**Crystals that contain lutetium compared by transverse speed of sound, shear modulus, Poisson's ratio and volume per atom**

Here 11 crystals that contain lutetium are set side by side by their transverse speed of sound, shear modulus, Poisson's ratio and volume per atom. Every value was computed with PET-OMat-S using UPET.

```
crystal             transverse speed of sound (km/s)  shear modulus (GPa)  Poisson's ratio  volume per atom (Å³)
Lu2Fe3Si5 (Ibam)                               3.643               101.12           0.2360                 14.34
Lu2FeCoC2 (Pmmm)                               2.600                63.79           0.3024                 14.34
LuY3Ni4Sb4 (P-43m)                             2.811                60.15           0.2339                 21.15
Lu3ScOs8 (P3m1)                                1.888                59.19           0.3763                 17.44
LuZrHf2 (Pmm2)                                 2.235                54.15           0.2331                 23.86
LuInCo2 (Pmma)                                 2.132                44.59           0.2947                 17.25
LuFeBi2O6 (R3)                                 2.200                42.52           0.3075                 14.08
LuAlNiRe (F-43m)                               1.875                40.92           0.3572                 15.94
LuInCuAu (F-43m)                               1.470                25.83           0.3708                 19.12
LuVHg (I4mm)                                   1.477                24.03           0.3517                 21.43
Cs3LaLu2S6 (C2/m)                              2.149                23.19           0.2586                 29.76
```

The Poisson's ratio spans a range from 0.2331 for LuZrHf2 up to 0.3763 for Lu3ScOs8. As a rule, crystals with a higher transverse speed of sound here have a lower Poisson's ratio, though the pattern is not without exceptions. The trend does not always hold. Lu2Fe3Si5 has a higher transverse speed of sound than LuZrHf2 (3.643 km/s against 2.235 km/s), yet its Poisson's ratio is higher: 0.2360 compared with 0.2331. Although LuZrHf2 and LuFeBi2O6 share almost the same transverse speed of sound, namely 2.235 km/s and 2.200 km/s, they differ markedly in Poisson's ratio, with 0.2331 and 0.3075.

It is worth keeping in mind that such calculations do not reveal whether every one of these crystals can be synthesised. Some are known only as theoretical structures.